### Results for crystals that contain tellurium: density of states near the Fermi level, degree of spin polarisation near the Fermi level and net spin moment per atom

This table gives the density of states near the Fermi level, degree of spin polarisation near the Fermi level and net spin moment per atom of 12 crystals that contain tellurium. The values are results of calculations with r2SCAN in VASP. The crystal structures had been relaxed beforehand with rev-vdW-DF2. The column for mean atomic mass is taken from the formula alone, not from the calculations.

| crystal | DOS within 0.2 eV of the Fermi level (states/eV per atom) | mean atomic mass (u) | degree of spin polarisation (%) | net moment per atom (μB) |
|---|---|---|---|---|
| Cr2PtTe4Se2 (P3m1) | 0.365 | 107.49 | 26 | 0.6 |
| CrPTe3 (C2/m) | 0.342 | 93.15 | 15 | 0.5 |
| Mo2GeSnTe6 (R3) | 0.395 | 114.88 | 64 | 0.4 |
| Re2Te3Se (P3m1) | 0.459 | 139.03 | 66 | 0.3 |
| VReTe2Se2 (P-6m2) | 0.408 | 108.38 | 16 | 0.3 |
| HfVTe4 (P2/m) | 0.344 | 123.31 | 45 | 0.2 |
| VGe2SbTe5 (P3m1) | 0.393 | 106.22 | 85 | 0.2 |
| PtReTe4 (P2/m) | 0.522 | 148.62 | 0 | 0.2 |
| VMoTeSe3 (P3m1) | 0.157 | 85.23 | 28 | 0.2 |
| VWTe2S2 (P-6m2) | 0.269 | 92.35 | 81 | 0.2 |
| ReMoTeSe3 (P3m1) | 0.356 | 107.78 | 70 | 0.1 |
| TiReTe4 (P-6m2) | 0.484 | 124.08 | 31 | 0.1 |

A trend is visible. Crystals with a higher mean atomic mass mostly show a higher density of states near the Fermi level. Compare HfVTe4 and VGe2SbTe5. The mean atomic mass of HfVTe4 is higher, at 123.31 u against 106.22 u. Yet its density of states near the Fermi level is lower: 0.344 states/eV per atom against 0.393 states/eV per atom. Among these crystals, the density of states near the Fermi level of PtReTe4 is highest, namely 0.522 states/eV per atom. That of VMoTeSe3 is lowest, namely 0.157 states/eV per atom. On average, the density of states near the Fermi level is 0.446 states/eV per atom for the 5 crystals that contain rhenium, and 0.324 states/eV per atom for the rest.